**A table of entropy at 298 K, Fermi velocity, linear thermal expansion coefficient at 300 K and elastic constant C44 for crystals that contain calcium**

The table below lists the entropy at 298 K, Fermi velocity, linear thermal expansion coefficient at 300 K and elastic constant C44 of 7 crystals that contain calcium, all calculated with PBEsol in VASP.

```
crystal             entropy at 298 K (J/(K·mol of atoms))  mean Fermi velocity (×10⁵ m/s)  linear thermal expansion at 300 K (×10⁻⁶/K)  C44 (GPa)
CaSi2 (R-3m)                                           25                             4.1                                            9         46
Ca2N (R-3m)                                            25                             4.6                                           10          4
CaGe2 (R-3m)                                           34                             4.6                                           12         42
CaHg2 (P6/mmm)                                         51                             6.0                                           30         15
CaSi2 (CdI2 type)                                      27                             6.5                                           12         43
CaCd (CsCl type)                                       45                             7.0                                           20         33
CaTl3 (Cu3Au type)                                     55                             9.0                                           28         21
```

Of the crystals in the table, CaTl3 has the highest Fermi velocity, at 9.0 ×10⁵ m/s, and CaSi2 (R-3m) has the lowest, at 4.1 ×10⁵ m/s. In most cases, a crystal whose Fermi velocity is higher also has a higher entropy at 298 K. Not every pair follows this. The entropy at 298 K of CaSi2 (CdI2 type) (27 J/(K·mol of atoms)) is lower than that of CaGe2 (34 J/(K·mol of atoms)), even though CaSi2 (CdI2 type) has a higher Fermi velocity, 6.5 ×10⁵ m/s against 4.6 ×10⁵ m/s.